**Mercury-doped crystals that contain oxygen: calculated maximum gap near the Fermi level, distance to the site's neighbours and substitution energy**

Listed below are 10 mercury-doped crystals that contain oxygen, each with its maximum gap near the Fermi level, distance to the site's neighbours and substitution energy as calculated with PBEsol in the unnamed code.

```
crystal,crystal structure,defect,max. gap near the Fermi level (eV),mean distance to neighbours (Å),substitution energy (eV)
AlGaO3,R-3,"Hg-doped, cell of 40 atoms",2.851,2.226,6.3
AlAsN2O,Cc,"Hg-doped, cell of 30 atoms",2.361,2.187,7.4
K2Ag2SiGeO6,C2,"Hg-doped, cell of 36 atoms",1.036,2.277,0.8
AlGa2InO6,R3,"Hg-doped, cell of 40 atoms",1.508,2.227,8.9
LaGaO3,R-3c,"Hg-doped, cell of 30 atoms",2.463,2.190,6.5
GaInO3,P6_3/mmc,"Hg-doped, cell of 40 atoms",0.730,2.274,4.5
MgAlInO4,R3m,"Hg-doped, cell of 28 atoms",1.316,2.145,8.1
In2Si2O7,C2/m,"Hg-doped, cell of 33 atoms",2.255,2.309,4.8
NbAlO4,Pbcn,"Hg-doped, cell of 48 atoms",2.133,2.188,9.3
ZnMoO4,P2/c,"Hg-doped, cell of 24 atoms",1.861,2.275,2.8
```

Judging from this table, the maximum gap near the Fermi level says little about the substitution energy. With 2.851 eV, Hg-doped AlGaO3 has the largest maximum gap near the Fermi level in the table, and Hg-doped GaInO3 has the smallest, at 0.730 eV.